For 10 crystals that contain silicon, the formation energy, density and mean nearest-neighbour distance were computed with PBEsol in GPAW 26.7.0. The table shows them. The mean atomic masses are taken from the formulas and were not calculated.

| crystal | formation energy (eV/atom) | density (g/cm³) | mean nearest-neighbour distance (Å) | mean atomic mass (u) |
|---|---|---|---|---|
| CdSiPb (P6_3/mmc) | 0.378 | 8.483 | 2.9456 | 116 |
| NbSi (Amm2) | -0.425 | 6.425 | 2.6412 | 60 |
| WMoSi4 (I4_1/amd) | -0.519 | 8.118 | 2.5899 | 65 |
| Si7Ge2Sn7 (P3m1) | 0.150 | 4.650 | 2.5234 | 73 |
| Si5Ge4Sn3 (P3m1) | 0.106 | 4.489 | 2.4592 | 66 |
| ZrMnSi2 (Pmn2_1) | -0.637 | 5.881 | 2.4504 | 51 |
| VPt2Si3 (Pmc2_1) | -0.669 | 10.258 | 2.4332 | 88 |
| CoNi2Si2Ge (Pm) | -0.449 | 7.202 | 2.3327 | 51 |
| CoNiSi4 (P4/nmm) | -0.538 | 4.994 | 2.2971 | 38 |
| SnSiO4 (P-42_1m) | -2.146 | 5.884 | 1.8390 | 35 |

On the whole, the formation energy is higher where the mean nearest-neighbour distance is larger. An exception is NbSi: its mean nearest-neighbour distance is larger than that of Si7Ge2Sn7 (2.6412 Å against 2.5234 Å), yet its formation energy is lower (-0.425 eV/atom against 0.150 eV/atom). Of the crystals in the table, CdSiPb has the largest mean nearest-neighbour distance, 2.9456 Å, and SnSiO4 the smallest mean nearest-neighbour distance, 1.8390 Å.